## Crystals of three elements: band gap, shortest interatomic distance and density

The table listed the band gap, shortest interatomic distance and density of 15 crystals of three elements, calculated with PBEsol in the unnamed code. The column of mean atomic masses was obtained from the formulas, not from the calculations.

```json
[
  {"crystal": "Ca2FeH6", "structure": "Fm-3m", "band gap (eV)": 1.4, "mean atomic mass (u)": 15.78, "shortest distance (Å)": 1.588, "density (g/cm³)": 2.84},
  {"crystal": "CsGeCl3", "structure": "R3m", "band gap (eV)": 1.3, "mean atomic mass (u)": 62.38, "shortest distance (Å)": 2.417, "density (g/cm³)": 3.47},
  {"crystal": "Rb3YF6", "structure": "Fm-3m", "band gap (eV)": 5.8, "mean atomic mass (u)": 45.93, "shortest distance (Å)": 2.151, "density (g/cm³)": 3.52},
  {"crystal": "Cs2CaBr4", "structure": "I4/mmm", "band gap (eV)": 4.4, "mean atomic mass (u)": 89.36, "shortest distance (Å)": 2.805, "density (g/cm³)": 3.72},
  {"crystal": "VCu3S4", "structure": "P-43m", "band gap (eV)": 1.1, "mean atomic mass (u)": 46.23, "shortest distance (Å)": 2.202, "density (g/cm³)": 4.08},
  {"crystal": "RbVF3", "structure": "cubic perovskite", "band gap (eV)": 2.5, "mean atomic mass (u)": 38.68, "shortest distance (Å)": 2.094, "density (g/cm³)": 4.38},
  {"crystal": "LiCoO2", "structure": "P6_3mc", "band gap (eV)": 1.0, "mean atomic mass (u)": 24.47, "shortest distance (Å)": 1.906, "density (g/cm³)": 5.09},
  {"crystal": "ZnGeAs2", "structure": "chalcopyrite", "band gap (eV)": 0.2, "mean atomic mass (u)": 71.96, "shortest distance (Å)": 2.436, "density (g/cm³)": 5.34},
  {"crystal": "CdIn2Se4", "structure": "P-42m", "band gap (eV)": 0.9, "mean atomic mass (u)": 93.99, "shortest distance (Å)": 2.607, "density (g/cm³)": 5.53},
  {"crystal": "CaWO4", "structure": "I4_1/a", "band gap (eV)": 4.1, "mean atomic mass (u)": 47.99, "shortest distance (Å)": 1.793, "density (g/cm³)": 6.23},
  {"crystal": "Tl3VSe4", "structure": "I-43m", "band gap (eV)": 1.5, "mean atomic mass (u)": 122.50, "shortest distance (Å)": 2.275, "density (g/cm³)": 7.24},
  {"crystal": "Cr3GeN", "structure": "P-42_1m", "band gap (eV)": 0.0, "mean atomic mass (u)": 48.52, "shortest distance (Å)": 1.903, "density (g/cm³)": 7.46},
  {"crystal": "YRu3Si2", "structure": "P6/mmm", "band gap (eV)": 0.0, "mean atomic mass (u)": 74.71, "shortest distance (Å)": 2.403, "density (g/cm³)": 7.89},
  {"crystal": "BaBiO3", "structure": "C2/m", "band gap (eV)": 0.0, "mean atomic mass (u)": 78.86, "shortest distance (Å)": 2.135, "density (g/cm³)": 8.00},
  {"crystal": "LaReN3", "structure": "cubic perovskite", "band gap (eV)": 0.0, "mean atomic mass (u)": 73.43, "shortest distance (Å)": 1.961, "density (g/cm³)": 10.11}
]
```

The table showed a tendency for crystals of larger shortest interatomic distance to have a higher mean atomic mass. The tendency did not hold for CsGeCl3 and BaBiO3. With a larger shortest interatomic distance (2.417 Å against 2.135 Å), CsGeCl3 nevertheless had the lower mean atomic mass of the two (62.38 u against 78.86 u). For the 3 crystals that contain oxygen, the mean shortest interatomic distance came to 1.945 Å. The remaining crystals averaged 2.237 Å.

PBEsol usually gives band gaps smaller than those measured, and this was expected to apply here as well.